Crystals of space group R-3m that contain oxygen, calculated band gaps

The following table gives band gaps for 16 crystals of space group R-3m that contain oxygen. These are calculated values, obtained with VASP at the rSCAN level. Before these calculations, all structures had been relaxed using PBEsol. Mean atomic masses are taken from the formulae rather than from the calculations.

| crystal | band gap (eV) | mean atomic mass (u) |
|---|---|---|
| LiAlO2 | 7.31 | 16 |
| MgO | 4.90 | 20 |
| NaCrO2 | 2.41 | 27 |
| NaFeO2 | 0.75 | 28 |
| MgZnO2 | 3.34 | 30 |
| AlCuO2 | 2.27 | 31 |
| Fe2CoNi3O8 | 0.00 | 34 |
| LiRhO2 | 1.84 | 35 |
| NiO | 2.23 | 37 |
| Zr3NbO8 | 0.00 | 41 |
| NaInO2 | 2.65 | 42 |
| ScNbO2 | 0.00 | 42 |
| YZnPO | 1.60 | 50 |
| Nb2CO | 0.00 | 53 |
| CsTe2O6 | 0.56 | 54 |
| NbBiO2 | 0.00 | 83 |

A higher mean atomic mass tends to go with a smaller band gap, although not in every case. This does not hold for every pair. NaInO2 has the higher mean atomic mass (42 u against 28 u for NaFeO2), yet its band gap is larger: 2.65 eV against 0.75 eV. For the 4 entries that contain niobium, the mean band gap is 0.00 eV. The remaining entries have a mean of 2.49 eV.